### Crystals of three elements and their calculated formation energy and minimum direct gap

We consider 17 crystals of three elements. Their formation energy and minimum direct gap were calculated at the PBE level with GPAW and are listed in the table. Only the mean atomic mass is not a computed quantity here, as it is determined by the formula.

| crystal | structure | formation energy (eV/atom) | mean atomic mass (u) | minimum direct gap (eV) |
|---|---|---|---|---|
| Ba3HfF10 | Pmmm | -3.742 | 55.7 | 5.4 |
| LiTaO3 | Cmcm | -2.539 | 47.2 | 3.8 |
| HfCoO3 | R3c | -2.260 | 57.1 | 0.4 |
| Cs6Br4O | R-3c | -1.653 | 103.0 | 1.8 |
| Li4I3Cl | Pm-3m | -1.397 | 55.5 | 4.4 |
| NaNO2 | Imm2 | -0.879 | 17.2 | 2.6 |
| MgZn3Se4 | P3m1 | -0.837 | 67.0 | 1.3 |
| Cu2IF | Pmc2_1 | -0.575 | 68.2 | 1.2 |
| Be2TeSe | P-4m2 | -0.548 | 56.1 | 1.9 |
| Mg3AsP | Cmme | -0.486 | 35.8 | 0.7 |
| CuAgCl2 | P3m1 | -0.430 | 60.6 | 0.3 |
| Zn5HgTe6 | P3m1 | -0.403 | 107.8 | 0.4 |
| Sn2SeS3 | Ima2 | -0.372 | 68.8 | 0.8 |
| Pb2SbI | P3m1 | -0.277 | 165.8 | 0.6 |
| Al3Ga2Sb5 | Cm | -0.174 | 82.9 | 0.6 |
| Si6Ge5Sn | Cm | 0.052 | 54.2 | 0.2 |
| Si6GeSn | Cm | 0.083 | 45.0 | 0.6 |

The minimum direct gap and the formation energy broadly move in opposite directions: a larger minimum direct gap usually goes with a lower formation energy. An example that departs from the trend is Be2TeSe. Its minimum direct gap of 1.9 eV lies above the 0.4 eV of HfCoO3, yet its formation energy is higher: -0.548 eV/atom against -2.260 eV/atom. Among these crystals, Ba3HfF10 has the largest minimum direct gap, 5.4 eV, and Si6Ge5Sn the smallest, 0.2 eV.